Computed substitution energy and maximum gap near the Fermi level for antimony-doped crystals

Using r2SCAN+D3(BJ) as implemented in GPAW, we computed the substitution energy and maximum gap near the Fermi level of 8 antimony-doped crystals. The table below summarizes these values.

```
crystal,crystal structure,defect,substitution energy (eV),max. gap near the Fermi level (eV)
WMoTeS3,P3m1,"Sb-doped, cell of 24 atoms",4.62,0.26
In2SeS,Pm,"Sb-doped, cell of 32 atoms",2.22,0.55
Ga2SeS,R3m,"Sb-doped, cell of 28 atoms",2.21,1.11
MoSeS,P-6m2,"Sb-doped, cell of 24 atoms",4.86,0.36
ZrHfS4,P2/m,"Sb-doped, cell of 24 atoms",5.28,0.89
W2Mo2Se3S5,P3m1,"Sb-doped, cell of 36 atoms",2.92,0.28
Mo2TeSeS2,P3m1,"Sb-doped, cell of 24 atoms",1.79,0.23
WMoS4,P-6m2,"Sb-doped, cell of 24 atoms",5.73,0.44
```

The maximum gap near the Fermi level does not follow the substitution energy in any evident way across this set. With an almost equal substitution energy, 2.22 eV for Sb-doped In2SeS and 2.21 eV for Sb-doped Ga2SeS, the two crystals still differ clearly in their maximum gap near the Fermi level: 0.55 eV against 1.11 eV. The highest substitution energy in the table belongs to Sb-doped WMoS4 (5.73 eV), and the lowest belongs to Sb-doped Mo2TeSeS2 (1.79 eV). The mean substitution energy is 2.80 eV among the 5 crystals that contain selenium and 5.21 eV among the rest. Energies of the neutral defects are given relative to the pure elements, with which atoms are exchanged.